Here we look at 6 point defects in crystals that contain sulfur. Their distance to the site's neighbours, change in volume per atom and maximum gap near the Fermi level, as listed below, are results of calculations with r2SCAN+rVV10, performed in the unnamed code.

| crystal | crystal structure | defect | mean distance to neighbours (Å) | change in volume (%) | max. gap near the Fermi level (eV) |
|---|---|---|---|---|---|
| CdCuAgSiS4 | I-4 | Au-doped, cell of 32 atoms | 2.50 | -0.75 | 1.152 |
| SnS2 | P6_3mc | 12.5% Hf | 2.56 | 0.06 | 1.025 |
| GeSnS3 | P2_1/c | Br-doped, cell of 40 atoms | 2.67 | 1.56 | 0.632 |
| InAgS2 | I-42d | Pb-doped, cell of 32 atoms | 2.68 | 1.39 | 0.594 |
| Bi2Te2S | R-3m | Sb-doped, cell of 35 atoms | 2.98 | -1.13 | 0.423 |
| Ge8Se7S | Pm | I-doped, cell of 32 atoms | 2.99 | 0.61 | 0.979 |

When we compare distance to the site's neighbours and maximum gap near the Fermi level, we find that they tend to move in opposite directions: a larger distance to the site's neighbours mostly goes with a smaller maximum gap near the Fermi level. The trend does not hold for I-doped Ge8Se7S and Pb-doped InAgS2. Although the distance to the site's neighbours of I-doped Ge8Se7S is larger (2.99 Å compared with 2.68 Å), its maximum gap near the Fermi level of 0.979 eV is larger than the 0.594 eV of Pb-doped InAgS2.